## Crystals of space group Ima2 that contain oxygen compared by lattice parameter b and formation energy

The rows hold 6 crystals of space group Ima2 that contain oxygen. Their lattice parameter b and formation energy are calculated values, obtained with r2SCAN in the unnamed plane-wave code. Mean atomic mass comes from the formula alone, not from the calculations.

| crystal | b (Å) | mean atomic mass (u) | formation energy (eV/atom) |
|---|---|---|---|
| Lu2SO2 | 5.8382 | 83 | −3.2778 |
| Ba2In2O5 | 6.1357 | 65 | −2.3181 |
| Sr2In2O5 | 6.0665 | 54 | −2.3605 |
| Ca2In2O5 | 5.8886 | 43 | −2.3758 |
| Ca2Ga2O5 | 5.5699 | 33 | −2.6336 |
| Ca2Sc2O5 | 5.8189 | 28 | −3.4942 |

Formation energy and lattice parameter b go together, as a rule. A higher formation energy mostly comes with a larger lattice parameter b. Ca2Ga2O5 breaks the tendency. With −2.6336 eV/atom, its formation energy is higher than the −3.2778 eV/atom of Lu2SO2. Its lattice parameter b of 5.5699 Å is smaller than the 5.8382 Å of Lu2SO2.

At the top for lattice parameter b stands Ba2In2O5, with 6.1357 Å. At the bottom stands Ca2Ga2O5, with 5.5699 Å. Replacing one element by the next in its group gives Ca2In2O5 5.8886 Å, Sr2In2O5 6.0665 Å, Ba2In2O5 6.1357 Å. The lattice parameter b increases each time. The crystals that contain indium, 3 of them, have a mean lattice parameter b of 6.0303 Å. For those that do not, it is 5.7423 Å.